We calculated the effective electron mass and band gap of 10 crystals that contain oxygen. The method was LDA (VWN), and the program was FLEUR. Before these calculations, all structures had been relaxed with r2SCAN.

| crystal | structure | electron mass (mₑ) | band gap (eV) |
|---|---|---|---|
| NaTaO2 | P6_3/mmc | 3.35 | 1.4 |
| NaCoO2 | R-3m | 1.06 | 0.8 |
| La2MgO4 | I4/mmm | 0.56 | 2.3 |
| HfAl2PbO6 | P4/mmm | 0.49 | 2.1 |
| K2O | antifluorite | 0.38 | 1.7 |
| Ba2ZrPbO6 | Fm-3m | 0.38 | 2.2 |
| Ba2MgTeO6 | Fm-3m | 0.34 | 2.1 |
| KTi2BiO6 | Fm-3m | 0.28 | 1.4 |
| Ca3ZnO4 | Pm-3m | 0.19 | 1.0 |
| ZnIn2SnO6 | R3 | 0.17 | 1.2 |

In this table, the effective electron mass and the band gap show no clear relation. The band gap is largest for La2MgO4 (2.3 eV) and smallest for NaCoO2 (0.8 eV).

LDA (VWN) usually gives band gaps that are smaller than the measured values.